## Ionisation energy, band gap and electron affinity for films that contain potassium

Listed: ionisation energy, band gap and electron affinity of 8 films that contain potassium. All values were calculated with PBEsol in VASP. Relaxation of the structures had been done with PBE in advance.

```
crystal            crystal structure    film  ionisation energy (eV)  band gap (eV)  electron affinity (eV)
KClO3(100)                      Pnma   6.9 Å                     6.6          5.653                   0.927
K2Si2Pb2O7(10-10)                P-3   5.0 Å                     4.8          3.211                   1.569
KBr(001)                   rock salt  16.8 Å                     5.7          4.092                   1.638
K3P(0001)                   P6_3/mmc  15.2 Å                     2.1          0.238                   1.869
RbKIBr(110)                   P4/mmm  14.1 Å                     5.8          3.927                   1.875
KYS2(11-20)                     R-3m   8.1 Å                     4.7          2.478                   2.256
KBrO3(11-20)                     R3m  18.1 Å                     6.4          4.056                   2.358
KScTeS(11-20)                    R3m   4.1 Å                     5.1          2.101                   2.976
```

The band gap and the ionisation energy tend to increase together. Against the tendency, the ionisation energy of K2Si2Pb2O7(10-10) is lower than that of KScTeS(11-20) (4.8 eV against 5.1 eV), although K2Si2Pb2O7(10-10) has the larger band gap (3.211 eV against 2.101 eV). The 3 crystals that contain oxygen have a mean band gap of 4.307 eV, the others one of 2.567 eV.